For 8 point defects in crystals that contain tin, the table lists the distance to the site's neighbours and change in volume per atom as computed with SevenNet-0. I ran all calculations in SevenNet.

```
crystal    crystal structure                      defect  mean distance to neighbours (Å)  change in volume (%)
Sr2TiSnO6               I4/m  Nb-doped, cell of 40 atoms                            2.014                 1.785
Si5Sn3                   R3m  In-doped, cell of 32 atoms                            2.646                 0.144
SiGeSn2                  R3m                    14.3% Sb                            2.760                 2.713
Ge2Sn                  P-3m1   B-doped, cell of 24 atoms                            2.163                -4.330
HfSnO4                Pmn2_1  Bi-doped, cell of 24 atoms                            2.247                 3.511
Ge5Sn3                  P3m1                        5% P                            2.481                -0.695
Si4SnC5                  R3m   P-doped, cell of 30 atoms                            1.896                -0.142
Si7Sn                  I-42m   P-doped, cell of 32 atoms                            2.364                -0.220
```

The change in volume per atom does not follow the distance to the site's neighbours in any clear way here. I find the largest change in volume per atom for Bi-doped HfSnO4 and the smallest for B-doped Ge2Sn, at 3.511 % and -4.330 % respectively.